## Table of band gap and mean nearest-neighbour distance for crystals that contain beryllium

Below are 8 crystals that contain beryllium with their band gap and mean nearest-neighbour distance. The values come from WC calculations run in Quantum ESPRESSO 7.5. The mean atomic mass comes from the formula alone, not from the calculations.

```
crystal             band gap (eV)  mean atomic mass (u)  mean nearest-neighbour distance (Å)
BeO (zinc blende)            6.75                  12.5                                 1.65
CaBe2P2 (P-3m1)              0.63                  24.0                                 2.35
BeTe (wurtzite)              2.14                  68.3                                 2.43
BeTe (zinc blende)           1.86                  68.3                                 2.43
CaBe2As2 (P-3m1)             0.59                  41.6                                 2.44
CaBe2Sb2 (P-3m1)             0.22                  60.3                                 2.62
BeTe (rock salt)             0.00                  68.3                                 2.66
BeTe (NiAs type)             0.00                  68.3                                 2.67
```

Replacing one element by the next one down its group lowers the band gap each time: CaBe2P2 0.63 eV, CaBe2As2 0.59 eV, CaBe2Sb2 0.22 eV. Crystals with a larger band gap tend to have a smaller mean nearest-neighbour distance. BeTe (wurtzite) and CaBe2P2 go against this. Although BeTe (wurtzite) has the larger band gap of the two (2.14 eV and 0.63 eV), its mean nearest-neighbour distance of 2.43 Å is larger than the 2.35 Å of CaBe2P2.